Computed maximum zone-centre phonon frequency without LO shift, shear modulus and longitudinal speed of sound for crystals that contain oxygen

This entry records the maximum zone-centre phonon frequency without LO shift, shear modulus and longitudinal speed of sound of 14 crystals that contain oxygen. The values came from PET-OMat-S calculations run in UPET 0.3.1.

```
crystal             max. phonon at Γ, no LO shift (cm⁻¹)  shear modulus (GPa)  longitudinal speed of sound (km/s)
CsMo2BiO8 (P-3m1)                                    881                10.49                                 3.0
VCu4O4 (I-4)                                         696                23.56                                 4.8
Ba2MnO3 (C2/c)                                       557                30.35                                 4.4
La2ScFeO6 (Pm)                                       593                38.65                                 5.3
Mg3CdO4 (P3m1)                                       614                39.74                                 6.4
La2FeO4 (I4/mmm)                                     673                47.69                                 5.2
WMoO6 (P2_1)                                         957                51.75                                 4.9
La2MnFeO6 (Fm-3m)                                    619                53.63                                 5.3
ZnNiSi2O6 (C2/c)                                    1038                55.78                                 6.4
Ta2NbAsO10 (Cm)                                      957                67.33                                 6.0
YNbO4 (Cmmm)                                         758                70.52                                 7.2
ScVB2O6 (R-3)                                       1175                78.66                                 8.7
Ba2NbFeO6 (P4/mmm)                                   659                87.40                                 6.4
BaSrZr2O6 (Fm-3m)                                    797                90.72                                 6.9
```

In most cases, a crystal with a higher longitudinal speed of sound also showed a higher shear modulus. Against this tendency, the shear modulus of Mg3CdO4 (39.74 GPa) was lower than that of La2MnFeO6 (53.63 GPa), even though Mg3CdO4 had the higher longitudinal speed of sound (6.4 km/s against 5.3 km/s). La2ScFeO6 and WMoO6 also went against the trend. La2ScFeO6 had the higher longitudinal speed of sound of the two (5.3 km/s against 4.9 km/s), but its shear modulus was lower, at 38.65 GPa against 51.75 GPa for WMoO6. The mean shear modulus was 75.08 GPa among the 3 crystals that contain niobium and 47.37 GPa among the rest. The highest shear modulus in the table was found for BaSrZr2O6, at 90.72 GPa. The lowest shear modulus was that of CsMo2BiO8, at 10.49 GPa.